We look at the surface energy, band gap and ionisation energy of 11 films that contain aluminium. The numbers are calculated, not measured. The method is PBE, and the program is VASP 6.6.1.

| crystal | crystal structure | film | surface energy (J/m²) | band gap (eV) | ionisation energy (eV) |
|---|---|---|---|---|---|
| AlH3(11-20) | R-3c | 6.7 Å | 0.6 | 2.28 | 6.5 |
| ZnAlInO4(11-20) | R3m | 6.6 Å | 1.0 | 1.73 | 6.2 |
| Al2S3(10-11) | R-3c | 5.0 Å | 0.4 | 1.97 | 6.2 |
| LiAlS2(11-20) | R3m | 9.5 Å | 0.3 | 2.15 | 5.9 |
| AlBiO3(11-20) | R3c | 10.8 Å | 1.1 | 2.40 | 5.7 |
| GaAlAs2(100) | Pmn2_1 | 4.1 Å | 0.5 | 1.91 | 5.6 |
| Al2Ga2InAs2P3(010) | Cm | 4.0 Å | 0.5 | 1.89 | 5.6 |
| AlGa2P3(010) | Imm2 | 17.5 Å | 0.7 | 1.13 | 5.5 |
| AlGa2As2P(11-20) | P3m1 | 6.0 Å | 0.7 | 0.41 | 5.3 |
| Al2GaAs3(100) | I-4m2 | 10.0 Å | 0.7 | 0.82 | 5.2 |
| AlGaCu2O4(11-20) | P-3m1 | 4.4 Å | 1.1 | 0.83 | 4.7 |

- Crystals with a larger band gap mostly have a higher ionisation energy as well. This is a tendency, not a strict rule.
- One exception is AlBiO3(11-20) against ZnAlInO4(11-20). AlBiO3(11-20) has the larger band gap (2.40 eV against 1.73 eV). Yet its ionisation energy is lower: 5.7 eV against 6.2 eV.
- AlGaCu2O4(11-20) and AlGa2As2P(11-20) give another counterexample. Here AlGaCu2O4(11-20) has a larger band gap than AlGa2As2P(11-20), at 0.83 eV versus 0.41 eV. But the ionisation energy of AlGaCu2O4(11-20) is lower, at 4.7 eV versus 5.3 eV.
- Of all crystals in the table, AlBiO3(11-20) has the largest band gap, at 2.40 eV. The smallest band gap belongs to AlGa2As2P(11-20), at 0.41 eV.